For each of 11 films that contain manganese, the mean nearest-neighbour distance and surface energy given in the table were obtained from SevenNet-l3i5 calculations carried out with SevenNet.

| crystal | crystal structure | film | mean nearest-neighbour distance (Å) | surface energy (J/m²) |
|---|---|---|---|---|
| MnAlNi(11-20) | P6_3/mmc | 8.3 Å | 2.429 | 1.842 |
| Mn2AlB2(100) | Cmmm | 7.2 Å | 2.003 | 2.792 |
| MnCdTe2(11-20) | R3m | 4.6 Å | 2.733 | 0.196 |
| MnCo2Si(110) | Heusler | 5.9 Å | 2.389 | 1.774 |
| MnFe3(010) | Cmmm | 5.9 Å | 2.399 | 2.198 |
| MnNiSb(110) | half-Heusler | 8.3 Å | 2.546 | 1.210 |
| MnFeGe2(100) | P2_1 | 13.9 Å | 2.400 | 1.192 |
| YMnSi(100) | P4/nmm | 7.8 Å | 2.422 | 1.581 |
| MnCoN2(11-20) | R3m | 8.9 Å | 1.797 | 1.066 |
| TiVMnFe(110) | P4mm | 4.1 Å | 2.394 | 2.240 |
| MnZnS2(11-20) | P3m1 | 5.8 Å | 2.323 | 0.380 |

The highest surface energy in the table belongs to Mn2AlB2(100), with 2.792 J/m². At the other end of the range lies MnCdTe2(11-20), with 0.196 J/m². Within this set, the surface energy offers no reliable guide to the mean nearest-neighbour distance.